Single layers that contain oxygen: mean nearest-neighbour distance and band gap

The values in the table come from PBEsol calculations in Quantum ESPRESSO 7.5 and give the mean nearest-neighbour distance and band gap of 17 single layers that contain oxygen.

```
crystal     mean nearest-neighbour distance (Å)  band gap (eV)
CrMoO6                                    1.697          1.204
Al4TeSeSO                                 2.195          0.270
AlBCO                                     1.707          1.241
IrO2                                      2.006          0.000
Cd2FeO6                                   1.911          0.000
ZrTiSeS2O3                                1.980          0.449
ZrTiSeO5                                  1.888          0.671
V2GeO2                                    1.913          0.000
ZrTiSeS3O2                                2.061          0.616
ZnSnO2                                    2.050          2.057
RhO2                                      1.987          0.000
HfSeO                                     2.293          1.012
WMoSO3                                    2.079          1.198
CuSn5O6                                   2.101          0.000
V2CO2                                     1.957          0.000
Al4TeSeO2                                 2.018          0.000
AlGaO3                                    1.823          1.555
```

The mean nearest-neighbour distance is largest for HfSeO, at 2.293 Å, and smallest for CrMoO6, at 1.697 Å. We find no clear connection between the band gap and the mean nearest-neighbour distance of these crystals. With 1.204 eV and 1.198 eV, the band gap of CrMoO6 and WMoSO3 is almost equal, while the mean nearest-neighbour distance is 1.697 Å for CrMoO6 and 2.079 Å for WMoSO3.